Here are 16 crystals of three elements with their minimum direct gap, density and mean nearest-neighbour distance. The values were calculated with SCAN, using VASP 6.6.1.

```
crystal   structure  minimum direct gap (eV)  density (g/cm³)  mean nearest-neighbour distance (Å)
BeSO4           I-4                     8.07            2.523                               1.4886
KGaF4         I-4m2                     6.09            3.333                               1.9430
Si2N2O       Cmc2_1                     5.60            2.817                               1.6604
LiScO2     I4_1/amd                     4.51            3.453                               2.1014
Ca2GeO4      I4/mmm                     4.30            4.391                               1.9884
NaNbO3          R3m                     3.65            4.285                               2.0222
NaNbO3         P4mm                     2.89            4.279                               2.0393
AlCuO2         R-3m                     2.84            5.170                               1.8705
Rb2TeBr6      Fm-3m                     2.33            4.088                               2.9610
MgTiN2         R-3m                     1.70            4.279                               2.1076
MgZn3O4        Pmm2                     1.65            5.014                               1.9642
RbBiSe2        R-3m                     1.63            5.844                               3.0901
Ag3AsSe3        R3c                     1.34            6.388                               2.4804
Mg2AsI          R3m                     1.21            3.279                               2.5991
GaIn2P3       I-4m2                     1.16            4.590                               2.4642
GaAlSb2        P3m1                     0.25            4.868                               2.6575
```

RbBiSe2 has the largest mean nearest-neighbour distance in the table, at 3.0901 Å. The smallest mean nearest-neighbour distance belongs to BeSO4, at 1.4886 Å. There is a tendency for a larger mean nearest-neighbour distance to go with a smaller minimum direct gap. It is a tendency, not a strict rule. The tendency does not hold for LiScO2 and AlCuO2. Although LiScO2 has a larger mean nearest-neighbour distance (2.1014 Å against 1.8705 Å), its minimum direct gap (4.51 eV) is larger than that of AlCuO2 (2.84 eV).